Band gaps of 19 crystals that contain aluminium, from RPBE+D3 calculations in GPAW. Before these calculations, all structures were relaxed with PBEsol. Mean atomic mass comes from the formula alone.

\begin{tabular}{lrr}
\hline
crystal & mean atomic mass (u) & band gap (eV) \\
\hline
AlBAsN (R3m) & 31.68 & 0.30 \\
Al4Cu (Immm) & 34.29 & 0.00 \\
AlGa2N3 (Imm2) & 34.74 & 2.59 \\
Al2GaP3 (Imm2) & 36.10 & 1.69 \\
Al5InAs2N4 (Cm) & 37.97 & 0.00 \\
SrAl2PbO6 (P4/mmm) & 44.48 & 0.00 \\
Al2In2PN3 (Cm) & 44.57 & 0.00 \\
Al2GaInP4 (Amm2) & 45.30 & 1.50 \\
Al4SbAsP2 (I-4) & 45.82 & 1.27 \\
AlIn2N3 (Imm2) & 49.77 & 0.62 \\
Al2SbP (P3m1) & 51.67 & 0.37 \\
Al4SbAs3 (Cm) & 56.81 & 1.02 \\
AlSbAsN (R3m) & 59.42 & 0.00 \\
AlInSbN (R3m) & 69.39 & 0.00 \\
AlSb (zinc blende) & 74.37 & 1.32 \\
AlGa3BiAs3 (Pm) & 83.74 & 0.00 \\
Al2GaInSb4 (Amm2) & 90.69 & 0.28 \\
AlAuSe2 (P3m1) & 95.47 & 0.00 \\
InAlSb2 (P3m1) & 96.33 & 0.56 \\
\hline
\end{tabular}

Similar mean atomic mass, different band gap: SrAl2PbO6 has 44.48 u and 0.00 eV, Al2GaInP4 has 45.30 u and 1.50 eV. Between mean atomic mass and band gap there is no clear trend in these data.